### Crystals of space group P4/nmm that contain antimony and their calculated density and lattice parameter a

For 10 crystals of space group P4/nmm that contain antimony, the density and lattice parameter a were calculated with MACE-MPA-0, using MACE, and are collected in the table that follows. The mean atomic mass is given for reference. It is determined by the formula rather than by the calculations.

```
crystal	density (g/cm³)	mean atomic mass (u)	a (Å)
NaCaSb	3.0	62	5.0532
NaMnSb	4.6	67	4.4077
LiZnSb	5.1	65	4.3567
Zn2Sb	6.5	84	4.5098
LaSbTe	6.8	129	4.4264
NdSbTe	7.2	131	4.3579
SmSbTe	7.5	133	4.3280
LaAgSb2	7.5	123	4.4559
LaPdBiSb	8.8	144	4.6054
Au2Sb	13.3	172	4.1935
```

Of the crystals in the table, Au2Sb has the highest density, at 13.3 g/cm³, and NaCaSb the lowest, at 3.0 g/cm³. A general tendency may be observed here: the higher the mean atomic mass, the higher, as a rule, the density.

Consider, as a counterexample, NdSbTe and LaAgSb2. The mean atomic mass is 131 u for NdSbTe and 123 u for LaAgSb2, whereas the density is 7.2 g/cm³ and 7.5 g/cm³, so the density of NdSbTe is lower despite its higher mean atomic mass. NdSbTe is the less dense of the two, although its atoms are heavier. The reason is that they take up more room: the volume per atom is 30.201 Å³ for NdSbTe against 27.122 Å³ for LaAgSb2. Since density is the mean atomic mass divided by the volume per atom, this accounts fully for the difference.